**Calculated maximum atomic spin moments of crystals that contain gadolinium**

The maximum atomic spin moments of 11 crystals that contain gadolinium were calculated with FLEUR at the PBE level and are collected in the table. Note on the columns: the mean atomic mass is taken from the formula, not calculated.

| crystal | mean atomic mass (u) | max. spin moment of an atom (μB) |
|---|---|---|
| Gd2SeO2 (P-3m1) | 85 | 6.90 |
| Gd2AgGe2 (P4/mbm) | 114 | 7.00 |
| GdNi (Cmcm) | 108 | 7.02 |
| Gd2O3 (P-3m1) | 72 | 6.89 |
| GdAlO3 (R-3c) | 46 | 6.92 |
| GdO (zinc blende) | 87 | 6.89 |
| Gd3InC (Pm-3m) | 120 | 6.98 |
| GdCo5 (P6/mmm) | 75 | 6.76 |
| Gd3AlC (Pm-3m) | 102 | 6.98 |
| Gd4SeSO4 (P2/m) | 80 | 6.90 |
| NaGdO2 (I4_1/amd) | 53 | 6.88 |

Of these crystals, GdNi has the largest maximum atomic spin moment, at 7.02 μB, whilst GdCo5 has the smallest maximum atomic spin moment, at 6.76 μB. On the whole, the maximum atomic spin moment is larger where the mean atomic mass is higher.

Compare GdO and GdAlO3: 87 u against 46 u for the mean atomic mass, but 6.89 μB against 6.92 μB for the maximum atomic spin moment, so the maximum atomic spin moment of GdO is smaller despite its higher mean atomic mass. A second case of this kind involves Gd3InC and GdNi: with a mean atomic mass of 120 u against 108 u, Gd3InC has the higher mean atomic mass of the two, but a maximum atomic spin moment of 6.98 μB, which is smaller than the 7.02 μB found for GdNi.